## Tabulated Fermi velocity, elastic constant C11 and mean nearest-neighbour distance of crystals of space group F-43m

Calculations with PBEsol, carried out in Quantum ESPRESSO, provide the Fermi velocity, elastic constant C11 and mean nearest-neighbour distance of the 18 crystals of space group F-43m listed below. The values of mean atomic mass were taken from the formulas and are not outputs of the calculations.

```json
[
  {"crystal": "MgAgPdSn", "mean Fermi velocity (×10⁵ m/s)": 10.85, "mean atomic mass (u)": 89, "C11 (GPa)": 114.3, "mean nearest-neighbour distance (Å)": 2.8293},
  {"crystal": "Li2AuSn", "mean Fermi velocity (×10⁵ m/s)": 10.63, "mean atomic mass (u)": 82, "C11 (GPa)": 80.6, "mean nearest-neighbour distance (Å)": 2.7864},
  {"crystal": "Li2GaAu", "mean Fermi velocity (×10⁵ m/s)": 10.46, "mean atomic mass (u)": 70, "C11 (GPa)": 86.7, "mean nearest-neighbour distance (Å)": 2.6564},
  {"crystal": "Li2AgSn", "mean Fermi velocity (×10⁵ m/s)": 10.28, "mean atomic mass (u)": 60, "C11 (GPa)": 69.9, "mean nearest-neighbour distance (Å)": 2.8003},
  {"crystal": "Li2AgPb", "mean Fermi velocity (×10⁵ m/s)": 10.18, "mean atomic mass (u)": 82, "C11 (GPa)": 56.5, "mean nearest-neighbour distance (Å)": 2.8702},
  {"crystal": "Li2CuPb", "mean Fermi velocity (×10⁵ m/s)": 10.12, "mean atomic mass (u)": 71, "C11 (GPa)": 67.9, "mean nearest-neighbour distance (Å)": 2.7509},
  {"crystal": "Li2CuSn", "mean Fermi velocity (×10⁵ m/s)": 10.06, "mean atomic mass (u)": 49, "C11 (GPa)": 83.4, "mean nearest-neighbour distance (Å)": 2.6891},
  {"crystal": "Li2AlAg", "mean Fermi velocity (×10⁵ m/s)": 10.02, "mean atomic mass (u)": 37, "C11 (GPa)": 75.4, "mean nearest-neighbour distance (Å)": 2.6962},
  {"crystal": "Li2AgGe", "mean Fermi velocity (×10⁵ m/s)": 9.51, "mean atomic mass (u)": 49, "C11 (GPa)": 77.8, "mean nearest-neighbour distance (Å)": 2.6763},
  {"crystal": "Li2InPt", "mean Fermi velocity (×10⁵ m/s)": 8.83, "mean atomic mass (u)": 81, "C11 (GPa)": 93.5, "mean nearest-neighbour distance (Å)": 2.7205},
  {"crystal": "Li2AlPd", "mean Fermi velocity (×10⁵ m/s)": 8.57, "mean atomic mass (u)": 37, "C11 (GPa)": 96.4, "mean nearest-neighbour distance (Å)": 2.6133},
  {"crystal": "Li2GaRh", "mean Fermi velocity (×10⁵ m/s)": 7.78, "mean atomic mass (u)": 47, "C11 (GPa)": 116.8, "mean nearest-neighbour distance (Å)": 2.5591},
  {"crystal": "Li2InNi", "mean Fermi velocity (×10⁵ m/s)": 6.86, "mean atomic mass (u)": 47, "C11 (GPa)": 82.5, "mean nearest-neighbour distance (Å)": 2.6485},
  {"crystal": "Na2InPb", "mean Fermi velocity (×10⁵ m/s)": 6.48, "mean atomic mass (u)": 92, "C11 (GPa)": 25.3, "mean nearest-neighbour distance (Å)": 3.2642},
  {"crystal": "Li2AlRu", "mean Fermi velocity (×10⁵ m/s)": 5.76, "mean atomic mass (u)": 35, "C11 (GPa)": 116.3, "mean nearest-neighbour distance (Å)": 2.5684},
  {"crystal": "ZnCoRuGe", "mean Fermi velocity (×10⁵ m/s)": 5.53, "mean atomic mass (u)": 75, "C11 (GPa)": 319.6, "mean nearest-neighbour distance (Å)": 2.5179},
  {"crystal": "Na2LiPb", "mean Fermi velocity (×10⁵ m/s)": 5.46, "mean atomic mass (u)": 65, "C11 (GPa)": 24.2, "mean nearest-neighbour distance (Å)": 3.1838},
  {"crystal": "TaRuWMo", "mean Fermi velocity (×10⁵ m/s)": 4.06, "mean atomic mass (u)": 140, "C11 (GPa)": 459.3, "mean nearest-neighbour distance (Å)": 2.7143}
]
```

The elastic constant C11 ranges from 24.2 GPa for Na2LiPb to 459.3 GPa for TaRuWMo. The elastic constant C11 tends to decrease as the mean nearest-neighbour distance increases. Crystals whose mean nearest-neighbour distance is larger mostly show a lower elastic constant C11. One exception is MgAgPdSn, compared with Li2AgGe. Although the mean nearest-neighbour distance of MgAgPdSn is larger (2.8293 Å against 2.6763 Å), its elastic constant C11 (114.3 GPa) is higher than that of Li2AgGe (77.8 GPa). Separating the 3 crystals that contain ruthenium from the rest gives mean elastic constants C11 of 298.4 GPa and 76.7 GPa, respectively. Calculations of this kind do not establish whether all of these crystals can be made, and some of them exist only on paper.